Values of maximum zone-centre phonon frequency without LO shift, static permittivity, electronic permittivity and mean nearest-neighbour distance calculated for crystals of space group C2

Calculated values of maximum zone-centre phonon frequency without LO shift, static permittivity, electronic permittivity and mean nearest-neighbour distance for 16 crystals of space group C2 are collected in the table. All calculations used r2SCAN and were run in the unnamed code.

```
crystal      max. phonon at Γ, no LO shift (cm⁻¹)  static relative permittivity  electronic relative permittivity  mean nearest-neighbour distance (Å)
Na2Al2SeS3                                 448.48                             7                             3.901                               2.4012
Al2Ag2SeS3                                 437.51                             8                             5.474                               2.3509
Li2Al2SeS3                                 435.36                             7                             4.150                               2.3214
TiSi2O6                                   1108.91                             5                             2.770                               1.6392
Cu2B2SeS3                                  642.86                             9                             8.079                               2.0412
YScSi2O7                                  1066.36                            10                             3.217                               1.7239
AlPSe2S2                                   531.70                             7                             5.247                               2.1491
Mg2Cd2Te3Se                                273.70                             9                             5.854                               2.6908
B3BiO6                                    1476.52                             9                             3.310                               1.4455
InPSe2S2                                   540.39                             9                             5.684                               2.1834
Ga3AsP2O12                                1184.46                             6                             2.703                               1.6230
Al2Cu2TeS3                                 425.60                             9                             6.747                               2.3228
GaPSe2S2                                   531.45                             8                             5.745                               2.1520
Ge2Se3S                                    364.79                             9                             6.217                               2.3034
Al2Au2SeS3                                 418.19                            10                             6.464                               2.3120
Be2Cd2Te3Se                                462.69                            10                             7.136                               2.4459
```

Crystals with a larger mean nearest-neighbour distance tend to have a lower maximum zone-centre phonon frequency without LO shift. The trend does not hold for Be2Cd2Te3Se relative to Ge2Se3S. The mean nearest-neighbour distance is larger for Be2Cd2Te3Se (2.4459 Å) than for Ge2Se3S (2.3034 Å), while the maximum zone-centre phonon frequency without LO shift is higher for Be2Cd2Te3Se (462.69 cm⁻¹) than for Ge2Se3S (364.79 cm⁻¹). The same irregularity appears for Na2Al2SeS3 relative to Al2Au2SeS3: a larger mean nearest-neighbour distance of 2.4012 Å, compared with 2.3120 Å, goes with a higher maximum zone-centre phonon frequency without LO shift of 448.48 cm⁻¹, compared with 418.19 cm⁻¹. The maximum zone-centre phonon frequency without LO shift ranges from 273.70 cm⁻¹ for Mg2Cd2Te3Se to 1476.52 cm⁻¹ for B3BiO6. The 4 crystals that contain oxygen have a mean maximum zone-centre phonon frequency without LO shift of 1209.06 cm⁻¹, the others one of 459.39 cm⁻¹. The maximum zone-centre phonon frequency without LO shift shows no steady trend down the group in AlPSe2S2 531.70 cm⁻¹, GaPSe2S2 531.45 cm⁻¹, InPSe2S2 540.39 cm⁻¹.